### Calculated density of states near the Fermi level and maximum atomic spin moment for crystals that contain nickel

The table below lists 6 crystals that contain nickel. For each crystal it gives the density of states near the Fermi level and maximum atomic spin moment. All values were calculated with vdW-DF-C09 in SIESTA. The structures used here were not relaxed with the same method. They were relaxed beforehand with PBE.

| crystal | structure | DOS within 0.2 eV of the Fermi level (states/eV per atom) | max. spin moment of an atom (μB) |
|---|---|---|---|
| Ni5Pd3 | I4/mmm | 1.716 | 0.79 |
| AlCoNi | half-Heusler | 1.568 | 0.66 |
| FeNiIr2 | P4/mmm | 1.255 | 2.53 |
| CoNiPd | I4mm | 1.128 | 1.82 |
| CoNi2Pt3Si3 | P3m1 | 0.881 | 1.79 |
| FeNi3 | Cu3Au type | 0.752 | 2.81 |

The maximum atomic spin moment and the density of states near the Fermi level tend to move in opposite directions. Where the maximum atomic spin moment is larger, the density of states near the Fermi level is usually lower. A few crystals may not follow this. Be careful with this trend. For FeNiIr2, the maximum atomic spin moment is 2.53 μB and the density of states near the Fermi level is 1.255 states/eV per atom. For CoNi2Pt3Si3, the maximum atomic spin moment is 1.79 μB and the density of states near the Fermi level is 0.881 states/eV per atom. Here the larger maximum atomic spin moment comes with a density of states near the Fermi level that is higher. Which crystal has the highest density of states near the Fermi level? The answer is Ni5Pd3, with 1.716 states/eV per atom. The lowest density of states near the Fermi level is found for FeNi3, with 0.752 states/eV per atom.